### Crystals that contain selenium: mean nearest-neighbour distance and density

The rows hold 9 crystals that contain selenium. Their mean nearest-neighbour distance and density are calculated values, obtained with r2SCAN in VASP. Mean atomic mass comes from the formula alone, not from the calculations.

| crystal | structure | mean atomic mass (u) | mean nearest-neighbour distance (Å) | density (g/cm³) |
|---|---|---|---|---|
| K2CdSe2O6 | R-3m | 40.41 | 1.959 | 4.144 |
| ZnCu2SnSeS3 | P1 | 60.79 | 2.335 | 4.902 |
| NaLiTaNbSe6 | Cm | 77.76 | 2.464 | 3.753 |
| VSe | WC type | 64.96 | 2.510 | 6.982 |
| MgHgSe2 | P-4m2 | 95.71 | 2.599 | 5.710 |
| MnGaSe2I | P2/m | 81.90 | 2.610 | 4.981 |
| MgCd2Se3 | P6_3mc | 81.01 | 2.615 | 4.802 |
| CdHg4Te4Se | I-4 | 150.41 | 2.768 | 7.288 |
| Pb2SeS | Cm | 131.36 | 2.867 | 7.472 |

Crystals with a larger mean nearest-neighbour distance tend to have a higher mean atomic mass. Compare MgCd2Se3 with MgHgSe2. The mean nearest-neighbour distance is 2.615 Å for MgCd2Se3 and 2.599 Å for MgHgSe2. The mean atomic mass is 81.01 u and 95.71 u. So MgCd2Se3 has the larger mean nearest-neighbour distance and yet the lower mean atomic mass. Pb2SeS has the largest mean nearest-neighbour distance in the table, 2.867 Å. K2CdSe2O6 has the smallest mean nearest-neighbour distance, 1.959 Å.